Crystals that contain chlorine: band gaps

This table holds calculated band gaps for 12 crystals that contain chlorine. The method was LDA, and the program was Elk. The input structures had been relaxed with PBEsol first. The column of mean atomic mass needs no calculation. The formula fixes it.

\begin{tabular}{lrrr}
\hline
crystal & structure & band gap (eV) & mean atomic mass (u) \\
\hline
Cd2AsCl & P3m1 & 0.00 & 83.80 \\
Au2BrCl & P3m1 & 0.00 & 127.32 \\
Cu2BrCl & P3m1 & 0.44 & 60.61 \\
Cu2BrCl & P-4m2 & 0.46 & 60.61 \\
InCl & Cmcm & 0.77 & 75.13 \\
Ag2BrCl & P3m1 & 0.79 & 82.77 \\
CsCdCl3 & cubic perovskite & 1.50 & 70.33 \\
CsAgCl2 & Cmcm & 2.11 & 77.92 \\
CsTlSnCl6 & F-43m & 2.27 & 74.30 \\
HfBN2Cl & I-4m2 & 2.82 & 50.55 \\
BaLiCl3 & cubic perovskite & 4.05 & 50.12 \\
CaCl2 & Pnnm & 5.20 & 36.99 \\
\hline
\end{tabular}

Only one element is swapped, moving down its group. The band gap shows no steady trend: Cu2BrCl (P3m1) 0.44 eV, Ag2BrCl 0.79 eV, Au2BrCl 0.00 eV. In most cases, where the mean atomic mass is higher, the band gap is smaller. The trend fails for CsAgCl2 against Cu2BrCl (P3m1). Mean atomic mass: 77.92 u and 60.61 u. Band gap: 2.11 eV and 0.44 eV. The band gap of CsAgCl2 is larger despite the higher mean atomic mass. One more exception concerns CsTlSnCl6 and Cu2BrCl (P-4m2). The mean atomic mass is 74.30 u for CsTlSnCl6 and 60.61 u for Cu2BrCl (P-4m2), so it is higher for CsTlSnCl6. The band gap is 2.27 eV for CsTlSnCl6 and 0.46 eV for Cu2BrCl (P-4m2). So CsTlSnCl6 has the larger band gap here as well. The 4 crystals that contain bromine have a mean band gap of 0.42 eV. The rest average 2.34 eV.